Calculated density of states near the Fermi level and maximum atomic spin moment of crystals that contain hafnium

Calculations with LAK in VASP 6.6.1 gave the density of states near the Fermi level and maximum atomic spin moment of 13 crystals that contain hafnium. The table shows the results. A separate relaxation with PBEsol gave the crystal structures used here. The formula alone gives the mean atomic mass. No calculation is needed for it.

```json
[
  {"crystal": "HfCr", "structure": "WC type", "mean atomic mass (u)": 115, "DOS within 0.2 eV of the Fermi level (states/eV per atom)": 0.9, "max. spin moment of an atom (μB)": 2.918},
  {"crystal": "HfCrN2", "structure": "P-6m2", "mean atomic mass (u)": 65, "DOS within 0.2 eV of the Fermi level (states/eV per atom)": 0.3, "max. spin moment of an atom (μB)": 2.656},
  {"crystal": "HfVCu2O4", "structure": "P4/mmm", "mean atomic mass (u)": 53, "DOS within 0.2 eV of the Fermi level (states/eV per atom)": 0.2, "max. spin moment of an atom (μB)": 2.423},
  {"crystal": "Li2HfVO4", "structure": "P4/mmm", "mean atomic mass (u)": 38, "DOS within 0.2 eV of the Fermi level (states/eV per atom)": 0.2, "max. spin moment of an atom (μB)": 2.218},
  {"crystal": "HfFe2W", "structure": "P4/mmm", "mean atomic mass (u)": 119, "DOS within 0.2 eV of the Fermi level (states/eV per atom)": 0.8, "max. spin moment of an atom (μB)": 2.060},
  {"crystal": "ZrHfVSe6", "structure": "P3m1", "mean atomic mass (u)": 88, "DOS within 0.2 eV of the Fermi level (states/eV per atom)": 0.3, "max. spin moment of an atom (μB)": 1.970},
  {"crystal": "Hf2Ti2VN5", "structure": "I4mm", "mean atomic mass (u)": 57, "DOS within 0.2 eV of the Fermi level (states/eV per atom)": 0.4, "max. spin moment of an atom (μB)": 1.788},
  {"crystal": "HfV", "structure": "WC type", "mean atomic mass (u)": 115, "DOS within 0.2 eV of the Fermi level (states/eV per atom)": 0.8, "max. spin moment of an atom (μB)": 1.489},
  {"crystal": "Sr2HfRuO6", "structure": "I4/m", "mean atomic mass (u)": 55, "DOS within 0.2 eV of the Fermi level (states/eV per atom)": 0.3, "max. spin moment of an atom (μB)": 1.430},
  {"crystal": "HfCrNO", "structure": "R3m", "mean atomic mass (u)": 65, "DOS within 0.2 eV of the Fermi level (states/eV per atom)": 0.4, "max. spin moment of an atom (μB)": 1.390},
  {"crystal": "Hf3Co3SiGe2", "structure": "P-6", "mean atomic mass (u)": 98, "DOS within 0.2 eV of the Fermi level (states/eV per atom)": 0.3, "max. spin moment of an atom (μB)": 1.342},
  {"crystal": "Hf2CoPt3Si4", "structure": "C222", "mean atomic mass (u)": 111, "DOS within 0.2 eV of the Fermi level (states/eV per atom)": 0.4, "max. spin moment of an atom (μB)": 1.288},
  {"crystal": "HfVO4", "structure": "I-4m2", "mean atomic mass (u)": 49, "DOS within 0.2 eV of the Fermi level (states/eV per atom)": 0.6, "max. spin moment of an atom (μB)": 1.088}
]
```

Of all crystals here, HfCr has the largest maximum atomic spin moment, with 2.918 μB. At the other end is HfVO4, with 1.088 μB. The maximum atomic spin moment and the density of states near the Fermi level appear unrelated in this table. The mean maximum atomic spin moment is 2.321 μB for the 3 crystals that contain chromium. It is 1.710 μB for the remaining ones.